## Computed lattice parameter a, density of states near the Fermi level and Fermi velocity across crystals of the Cu3Au type that contain mercury

The table covers 9 crystals of the Cu3Au type that contain mercury. Each row gives lattice parameter a, density of states near the Fermi level and Fermi velocity as calculated with PBEsol, using Quantum ESPRESSO.

| crystal | a (Å) | DOS within 0.2 eV of the Fermi level (states/eV per atom) | mean Fermi velocity (×10⁵ m/s) |
|---|---|---|---|
| MgHg3 | 4.42 | 0.3 | 12.12 |
| TaHg3 | 4.26 | 0.3 | 6.36 |
| Ti3Hg | 4.08 | 1.2 | 2.24 |
| AuHg3 | 4.35 | 0.4 | 9.86 |
| Ta3Hg | 4.14 | 1.2 | 3.98 |
| CuHg3 | 4.24 | 0.4 | 10.88 |
| ZrHg3 | 4.36 | 0.8 | 4.00 |
| LiHg3 | 4.36 | 0.3 | 11.76 |
| ZnHg3 | 4.36 | 0.3 | 12.11 |

The lattice parameter a and the Fermi velocity mostly go together. A larger lattice parameter a usually comes with a higher Fermi velocity. ZrHg3 and CuHg3 go against this: ZrHg3 has the larger lattice parameter a (4.36 Å against 4.24 Å), yet its Fermi velocity is lower, 4.00 ×10⁵ m/s against 10.88 ×10⁵ m/s. AuHg3 has a Fermi velocity of 9.86 ×10⁵ m/s and ZrHg3 one of 4.00 ×10⁵ m/s, although their lattice parameter a is almost the same (4.35 Å and 4.36 Å).